The volume per atom and density of crystals that contain nitrogen

We computed the volume per atom and density of 11 crystals that contain nitrogen at the PBEsol level in VASP, and the table gathers the values. The mean atomic mass is not produced by the calculations but is fixed by the formula.

| crystal | structure | volume per atom (Å³) | mean atomic mass (u) | density (g/cm³) |
|---|---|---|---|---|
| CrMoCN | Cm | 9.46 | 43.5 | 7.6 |
| GaInN2 | Cmmm | 11.05 | 53.1 | 8.0 |
| YSc2In2N5 | Cm | 12.39 | 47.8 | 6.4 |
| In2B2AsPN2 | Pm | 14.24 | 48.1 | 5.6 |
| HfTaCN | Pmm2 | 11.53 | 96.4 | 13.9 |
| Sc6AlInN8 | C2/m | 11.06 | 32.7 | 4.9 |
| Ga4In2Sb3N3 | Cm | 19.73 | 76.3 | 6.4 |
| Hf3Nb2WN6 | Cmmm | 10.81 | 82.4 | 12.7 |
| RbTiCuPN | Pmm2 | 20.00 | 48.4 | 4.0 |
| LuSc2N3 | P-3m1 | 11.78 | 51.2 | 7.2 |
| YAl2N3 | Immm | 10.53 | 30.8 | 4.9 |

On the whole, the mean atomic mass rises with the density. CrMoCN and RbTiCuPN run against this pattern. CrMoCN has the higher density (7.6 g/cm³ vs. 4.0 g/cm³), and still its mean atomic mass, 43.5 u, is lower than the 48.4 u found for RbTiCuPN. Although the atoms of RbTiCuPN are heavier, it is the less dense of the two because they take up more room, at 20.00 Å³ per atom against 9.46 Å³ for CrMoCN. The density is highest for HfTaCN (13.9 g/cm³) and lowest for RbTiCuPN (4.0 g/cm³).